Calculated elastic constant C13, elastic constant C33 and Young's modulus of crystals that contain gallium

Listed below are the elastic constant C13, elastic constant C33 and Young's modulus of 6 crystals that contain gallium, as calculated with SevenNet-0 in SevenNet. The mean atomic mass listed in the table is obtained from the formula alone, not from the calculations.

```
crystal	C13 (GPa)	C33 (GPa)	Young's modulus (GPa)	mean atomic mass (u)
Sc2GaInO6 (P-6m2)	113.8	217.20	162	37
Al2Ga3InN6 (P3m1)	103.1	321.26	218	38
Zn2Ga2CdO6 (R3m)	102.1	255.71	94	44
Ga2CuAgSe4 (I-4)	45.4	64.74	45	78
AlGa3In2Sb6 (P3m1)	28.9	65.14	37	100
LiGaS2 (R3m)	9.1	40.88	36	35
```

A broad positive relation between elastic constant C13 and Young's modulus is seen: the crystals with a higher elastic constant C13 mostly show a higher Young's modulus. An exception to this tendency is provided by Sc2GaInO6 and Al2Ga3InN6: Sc2GaInO6 has the higher elastic constant C13 of the two (113.8 GPa against 103.1 GPa), yet its Young's modulus (162 GPa) is lower than that of Al2Ga3InN6 (218 GPa). A mean Young's modulus of 139 GPa is obtained for the 3 crystals that contain indium, and one of 58 GPa for the rest.